**Films with (10-10) faces: work function and mean nearest-neighbour distance**

This table gives the work function and mean nearest-neighbour distance of 11 films with (10-10) faces as calculated with PBEsol in SIESTA.

| crystal | crystal structure | film | work function (eV) | mean nearest-neighbour distance (Å) |
|---|---|---|---|---|
| Sc(10-10) | hcp | 11.4 Å | 2.629 | 3.114 |
| YSc3Pb2(10-10) | – | 9 Å, Y at the surface | 2.865 | 3.011 |
| Hf(10-10) | – | 11 Å, Hf at the surface | 3.512 | 3.060 |
| Al2In(10-10) | CdI2 type | 13.3 Å | 3.840 | 2.848 |
| RhPb(10-10) | P6/mmm | 11.4 Å | 3.893 | 2.757 |
| Zn(10-10) | – | 11 Å, Zn at the surface | 4.251 | 2.586 |
| NiCu(10-10) | R-3m | 4.3 Å | 4.728 | 2.362 |
| NiTe2(10-10) | CdI2 type | 13.3 Å | 4.745 | 2.538 |
| Pd(10-10) | hcp | 9.4 Å | 5.278 | 2.681 |
| CuSe(10-10) | NiAs type | 6.7 Å | 5.517 | 2.504 |
| SiC(10-10) | NiAs type | 9.9 Å | 5.905 | 2.001 |

The largest work function in this set belongs to SiC(10-10) (5.905 eV) and the smallest to Sc(10-10) (2.629 eV). Crystals with a larger mean nearest-neighbour distance tend to have a smaller work function. The mean nearest-neighbour distance of Pd(10-10) is larger than that of NiCu(10-10), 2.681 Å compared with 2.362 Å, and still its work function is larger: 5.278 eV for Pd(10-10), 4.728 eV for NiCu(10-10).